Calculated formation energy, lattice parameter a and density are given here for 9 crystals of space group P-4m2 that contain phosphorus. The method is WC, and the program is SIESTA. The column of mean atomic mass needs no calculation. The formula fixes it.

```
crystal	formation energy (eV/atom)	mean atomic mass (u)	a (Å)	density (g/cm³)
In4Sb3P	-0.0681	106.9	4.51	5.463
In2SbP	-0.0925	95.6	4.41	5.238
AlInSbP	-0.1815	73.6	4.26	4.457
In2AsP	-0.2038	83.9	4.26	5.109
Ga3CuP2Te2	-0.2371	73.7	4.05	5.136
Ga3CuP2Se2	-0.3944	61.6	3.91	4.793
Li2MnCoP2	-0.6850	31.6	3.67	3.957
Li2FeCoP2	-0.7083	31.8	3.64	4.077
Li2HfCoP2	-0.7216	52.2	3.82	5.473
```

The lattice parameter a ranges from 3.64 Å for Li2FeCoP2 to 4.51 Å for In4Sb3P. A higher mean atomic mass mostly goes with a larger lattice parameter a. This is a tendency, not a strict rule.

Compare Ga3CuP2Te2 with AlInSbP. The mean atomic mass of Ga3CuP2Te2 is higher: 73.7 u against 73.6 u. The lattice parameter a of Ga3CuP2Te2 is smaller: 4.05 Å against 4.26 Å. Averaged over the 4 crystals that contain indium, the lattice parameter a is 4.36 Å. Averaged over the others, it is 3.82 Å.